Computed ionisation energy, electron affinity and minimum direct gap of films with (11-20) faces

I ran PBE calculations in GPAW for 14 films with (11-20) faces, and the table gives their ionisation energy, electron affinity and minimum direct gap. For the structures, I used the result of a relaxation with PBEsol done before these runs.

| crystal | crystal structure | film | ionisation energy (eV) | electron affinity (eV) | minimum direct gap (eV) |
|---|---|---|---|---|---|
| TiSiC2(11-20) | P3m1 | 8.1 Å | 4.296 | 3.33 | 1.0 |
| ScInN2(11-20) | P3m1 | 5.3 Å | 4.442 | 3.50 | 1.2 |
| In2SbAs(11-20) | R3m | 8.9 Å | 4.707 | 3.95 | 0.8 |
| ZnSiCS(11-20) | – | 8 Å, S at the surface | 4.797 | 4.01 | 1.0 |
| Si3Ge2C(11-20) | P3m1 | 3.6 Å | 4.801 | 4.28 | 0.7 |
| Al2GaSb3(11-20) | P3m1 | 4.3 Å | 4.825 | 3.47 | 1.5 |
| Cd2AsCl(11-20) | P3m1 | 8.9 Å | 5.144 | 4.41 | 0.7 |
| AlGaInP3(11-20) | P3m1 | 7.9 Å | 5.383 | 4.00 | 1.6 |
| Zn2TeS(11-20) | R3m | 6.1 Å | 5.478 | 3.63 | 2.0 |
| GaP(11-20) | wurtzite | 7.7 Å | 5.496 | 3.69 | 2.0 |
| ZnCdTeSe(11-20) | P3m1 | 8.6 Å | 5.543 | 3.75 | 1.8 |
| ZnGaPS(11-20) | R3m | 5.7 Å | 5.697 | 4.48 | 1.3 |
| Cs2TiBr3Cl3(11-20) | R3m | 14.8 Å | 6.462 | 4.73 | 1.7 |
| ScAlO3(11-20) | R3c | 5.1 Å | 6.519 | 2.89 | 3.6 |

Crystals with a higher ionisation energy mostly have a larger minimum direct gap as well. Against this trend, Cd2AsCl(11-20) has a minimum direct gap of 0.7 eV, which is smaller than the 1.2 eV of ScInN2(11-20), although its ionisation energy of 5.144 eV is higher than the 4.442 eV of ScInN2(11-20). Crystals that contain aluminium (3 of them) average 2.2 eV in minimum direct gap, while the others average 1.3 eV. The ionisation energy hardly differs between Cs2TiBr3Cl3(11-20) (6.462 eV) and ScAlO3(11-20) (6.519 eV), while the minimum direct gap does: 1.7 eV against 3.6 eV.